## Worked example: mean nearest-neighbour distance and formation energy of crystals of three elements

Using UPET 0.3.1 at the PET-OMat-S level, we computed the mean nearest-neighbour distance and formation energy of 18 crystals of three elements. The table collects these results. Unlike the other values, the mean atomic mass needs no calculation beyond the formula.

```
crystal           structure  mean atomic mass (u)  mean nearest-neighbour distance (Å)  formation energy (eV/atom)
YbAl2Sb2              P-3m1                    94                               2.8731                     -0.2013
Si4Ge7Sn3                Cm                    70                               2.4705                      0.0641
CePt2Si2             P4/nmm                   117                               2.5987                     -1.0947
GaB5P6                 P31m                    26                               2.0060                     -0.3070
Zr6C5N                 C2/m                    52                               2.3441                     -1.1000
K6InAs3              P2_1/m                    57                               3.0909                     -0.4094
Ga4As3P               P-43m                    67                               2.4414                     -0.3474
CsPbI3     cubic perovskite                   144                               3.4625                     -1.1368
GaW3N                 Pm-3m                   127                               2.2319                      0.1161
BaGa2H2               P-3m1                    56                               1.9111                     -0.4281
Mg2SeS                  R3m                    40                               2.5004                     -1.3251
Sr3ReH7            P6_3/mmc                    41                               2.0434                     -0.4297
SmSbTe               P4/nmm                   133                               3.1580                     -1.1544
Si4SnC5                 R3m                    29                               1.9102                      0.0542
Ni2Cu2Ru             I4/mmm                    69                               2.4958                      0.1804
BaIr2B2              I4/mmm                   109                               2.4043                     -0.4856
TiNbCo2              P4/mmm                    65                               2.5571                     -0.2568
Ta2NbN3              Pmc2_1                    83                               2.0857                     -1.1423
```

We looked for a link between the mean nearest-neighbour distance and the formation energy in this table and found none that is clear. The formation energy ranges from -1.3251 eV/atom for Mg2SeS to 0.1804 eV/atom for Ni2Cu2Ru. Although CePt2Si2 and TiNbCo2 agree closely in mean nearest-neighbour distance (2.5987 Å and 2.5571 Å), the formation energy of CePt2Si2 is -1.0947 eV/atom and that of TiNbCo2 is -0.2568 eV/atom.